The minimum direct gap, volume per atom and density of crystals of space group F-43m that contain sulfur

The table below lists the minimum direct gap, volume per atom and density of 6 crystals of space group F-43m that contain sulfur. All values were calculated with PBEsol in the unnamed code.

| crystal | minimum direct gap (eV) | volume per atom (Å³) | density (g/cm³) |
|---|---|---|---|
| MgIn4HgS8 | 1.029 | 22.608 | 4.935 |
| PtTeS | 0.772 | 24.689 | 7.953 |
| CsCuMoS4 | 1.508 | 36.936 | 2.702 |
| CsLiMoS4 | 1.733 | 39.506 | 2.186 |
| CsAgMoS4 | 1.810 | 42.627 | 2.588 |
| CsInMoS4 | 1.165 | 53.425 | 2.095 |

In this table, a larger volume per atom mostly goes along with a lower density. This does not hold for PtTeS and MgIn4HgS8. Although PtTeS has the larger volume per atom of the two (24.689 Å³ against 22.608 Å³), its density is higher, at 7.953 g/cm³ against 4.935 g/cm³.

With a mean atomic mass of 118.2 u against 67.2 u for MgIn4HgS8, the atoms of PtTeS are heavier on average. This is why PtTeS is the denser of the two even though its volume per atom is larger, since density is the mean atomic mass divided by the volume per atom. The volume per atom ranges from 22.608 Å³ for MgIn4HgS8 to 53.425 Å³ for CsInMoS4.